Here we have 13 crystals of space group P3m1, and for each one the table lists the effective electron mass, shear modulus, elastic constant C33 and lattice parameter a, all calculated with LDA in the unnamed plane-wave code.

| crystal | electron mass (mₑ) | shear modulus (GPa) | C33 (GPa) | a (Å) |
|---|---|---|---|---|
| Mg6TeSe3S2 | 0.21 | 14.9 | 71.03 | 4.1634 |
| Mg4ZnCdSe6 | 0.14 | 16.4 | 87.06 | 4.1346 |
| Mg3Zn2CdSe6 | 0.12 | 18.0 | 97.38 | 4.0896 |
| ZrPCl | 0.97 | 22.3 | 40.65 | 3.6147 |
| MgZn4CdSe6 | 0.10 | 22.7 | 121.24 | 4.0036 |
| ZrPI | 0.64 | 25.2 | 51.62 | 3.7821 |
| ScInN2 | 0.20 | 27.4 | 84.67 | 3.5612 |
| Zn6TeSe3S2 | 0.11 | 30.9 | 138.88 | 3.9170 |
| Mg2ZnCdO4 | 0.24 | 35.4 | 199.67 | 3.2784 |
| Al2AsP | 0.32 | 44.1 | 159.53 | 3.9110 |
| Al3AsP2 | 0.32 | 45.1 | 163.68 | 3.8873 |
| Ga2AsP | 0.10 | 50.6 | 168.51 | 3.8873 |
| AlGa2N3 | 0.24 | 116.6 | 401.78 | 3.1305 |

Nothing in the table has an elastic constant C33 above that of AlGa2N3, 401.78 GPa, or below that of ZrPCl, 40.65 GPa. There's a trend here: go to a higher elastic constant C33 and the shear modulus tends to be higher too. Take Mg4ZnCdSe6 and ZrPI, though. The elastic constant C33 of Mg4ZnCdSe6 is higher, 87.06 GPa to 51.62 GPa, but its shear modulus, at 16.4 GPa, is lower than the 25.2 GPa of ZrPI. Next, Mg6TeSe3S2 and ZrPCl give us one more exception. Even though Mg6TeSe3S2 has the higher elastic constant C33 (71.03 GPa, compared with 40.65 GPa for ZrPCl), the shear modulus of Mg6TeSe3S2 is lower, at 14.9 GPa against 22.3 GPa. Split the table into the 3 crystals that contain aluminium and the others, and the mean elastic constant C33 is 241.66 GPa for the first group and 106.07 GPa for the second.

These are calculations, so they do not show whether every crystal here can be made. A few exist only on paper.